For 8 silver vacancies, the outward shift of the neighbours and maximum shift of a host atom were calculated with PBEsol using VASP 6.6.1, and the results are gathered in the following table.

| crystal | crystal structure | defect | mean outward shift of neighbours (Å) | max. shift of a host atom (Å) |
|---|---|---|---|---|
| Ag | P6_3/mmc | Ag vacancy (site 2 of 2), cell of 35 atoms | -0.03 | 0.0 |
| AgW3 | Cu3Au type | Ag vacancy, cell of 31 atoms | -0.05 | 0.0 |
| ZnAg3 | Cu3Au type | Ag vacancy, cell of 31 atoms | -0.05 | 0.1 |
| Ag12Sn3Sb | Pmm2 | Ag vacancy (site 5 of 8), cell of 31 atoms | -0.03 | 0.1 |
| CdAg3 | P6_3/mmc | Ag vacancy, cell of 23 atoms | -0.03 | 0.1 |
| InAg6Sn | P4/mmm | Ag vacancy (next to 8 Ag, 2 In and 2 Sn), cell of 31 atoms | -0.04 | 0.1 |
| AgBiS2 | R-3m | Ag vacancy, cell of 27 atoms | 0.16 | 0.2 |
| Ag4TeSe | Pc | Ag vacancy (site 1 of 4), cell of 23 atoms | -0.09 | 0.3 |

In this table, the maximum shift of a host atom and the outward shift of the neighbours do not appear to be related in any clear way. Within this set, the Ag vacancy in AgBiS2 has the largest outward shift of the neighbours, at 0.16 Å, whereas the Ag vacancy in Ag4TeSe has the smallest outward shift of the neighbours, at -0.09 Å.